**Crystals that contain beryllium and their computed density, Young's modulus and elastic constant C13**

The values of density, Young's modulus and elastic constant C13 below were calculated, not measured. They cover 13 crystals that contain beryllium and were obtained with PET-OMat-S in UPET 0.3.1.

```
crystal,density (g/cm³),Young's modulus (GPa),C13 (GPa)
Be2GaCo4Ge (R-3m),7.917,254.55,118.50
YTaBe2Si2 (P-3m1),6.403,263.86,67.19
ZnBeS2 (P-4m2),3.344,114.61,60.00
Be2CdHgS4 (P3m1),4.743,69.23,44.78
Be3HgSe2S2 (R3m),5.061,89.61,41.44
Be5Hg2TeS6 (R3m),4.846,84.16,41.13
ZnBeS2 (P6_3mc),3.323,112.51,38.71
Be12Ni (I4/mmm),2.608,184.71,35.45
MgBe3Se2S2 (R3m),3.164,89.42,33.04
Be3HgTe2S2 (P3m1),5.279,78.08,30.48
LiBePS4 (I-4),2.132,52.11,30.21
Be2CdHgTe4 (P3m1),5.968,47.65,28.17
BeSO4 (I-4),2.362,83.62,25.61
```

Of all entries, Be2GaCo4Ge has the highest elastic constant C13 (118.50 GPa). BeSO4 has the lowest (25.61 GPa). The elastic constant C13 and the Young's modulus tend to rise together. Be2CdHgS4 and Be12Ni go against the tendency. The elastic constant C13 is higher for Be2CdHgS4, at 44.78 GPa against 35.45 GPa. Its Young's modulus is still lower, at 69.23 GPa against 184.71 GPa. LiBePS4 likewise runs against the tendency when compared with BeSO4. The elastic constant C13 of LiBePS4 is 30.21 GPa, which is higher than the 25.61 GPa of BeSO4. Its Young's modulus, however, is 52.11 GPa and thus lower than 83.62 GPa. Averaged over the 9 crystals that contain sulfur, the elastic constant C13 is 38.38 GPa. The remaining crystals give 62.33 GPa.